### Calculated Debye temperature and maximum zone-centre phonon frequency without LO shift of crystals of space group C2/m

Here we list 13 crystals of space group C2/m together with their Debye temperature and maximum zone-centre phonon frequency without LO shift. The values are results of PET-OMat-S calculations that we run in UPET.

```
crystal     elastic Debye temperature (K)  max. phonon at Γ, no LO shift (cm⁻¹)
TaNb2C3                               544                                 701.9
Hf3Nb3C2N4                            529                                 625.7
Ti5C2N3                               915                                 652.1
TiNb2VO8                              593                                 689.8
TiTaAl6                               530                                 341.6
NbAl6W                                509                                 367.2
Ni7RuSi4                              460                                 417.6
MgAlMo4                               379                                 340.5
Ta2MoC3                               568                                 690.3
Ru3OsAs8                              434                                 300.3
Co2NiS4                               417                                 374.2
TaCo5                                 413                                 241.5
Pb5TeS4                               198                                 205.1
```

The Debye temperature ranges from 198 K for Pb5TeS4 to 915 K for Ti5C2N3. In most cases, a higher Debye temperature goes together with a higher maximum zone-centre phonon frequency without LO shift. The tendency does not hold for Ti5C2N3 and TaNb2C3. With 915 K against 544 K, Ti5C2N3 has the higher Debye temperature, yet its maximum zone-centre phonon frequency without LO shift (652.1 cm⁻¹) is lower than that of TaNb2C3 (701.9 cm⁻¹).